## Crystals of space group Pmm2: Poisson's ratio, volume per atom and longitudinal speed of sound

This table holds calculated Poisson's ratio, volume per atom and longitudinal speed of sound for 7 crystals of space group Pmm2. The method was PBEsol, and the program was Quantum ESPRESSO.

```
crystal      Poisson's ratio  volume per atom (Å³)  longitudinal speed of sound (km/s)
In6Sb5P                0.297                 32.84                                3.65
Cd4Te3Se               0.356                 32.73                                3.31
Al6Sb5P                0.271                 27.45                                4.96
Al3InSb2As2            0.279                 27.11                                4.68
Ga6Sb5P                0.254                 26.92                                4.24
BaSrZr2O6              0.274                 14.37                                6.75
MnFe3                  0.242                  9.91                                7.97
```

In most cases, where the volume per atom is larger, the Poisson's ratio is higher. Compare In6Sb5P and Cd4Te3Se. In6Sb5P has the larger volume per atom, 32.84 Å³ against 32.73 Å³. Its Poisson's ratio, 0.297, is still lower than the 0.356 of Cd4Te3Se. The Poisson's ratio is highest for Cd4Te3Se and lowest for MnFe3. The two values are 0.356 and 0.242.